# Density and mean nearest-neighbour distance of crystals of space group Pm from calculation

Calculations with MACE-MPA-0 in MACE provided the density and mean nearest-neighbour distance of the 11 crystals of space group Pm listed here.

```
crystal,density (g/cm³),mean nearest-neighbour distance (Å)
ZrHf2Pb3O9,9.06,2.132
W2Mo2Si5Ge3,8.94,2.611
Ba4ZnCd3Se4O4,5.55,2.397
Zn2BeHgTe4,5.97,2.602
Zr4Ti3VSi8,5.05,2.516
Ni3PdSi3Ge,6.93,2.339
ZrTi2Pb3O9,7.12,2.025
PdPtIr2Si2Ge2,11.90,2.444
AlGa3In2N6,5.94,1.968
Al2Ni2Cu3Pt3,11.65,2.547
CdPbTe2O6,6.58,2.021
```

For these crystals, the density and the mean nearest-neighbour distance appear unrelated.

Calculations of this kind cannot tell whether each of these crystals can be prepared, and some of them exist only on paper.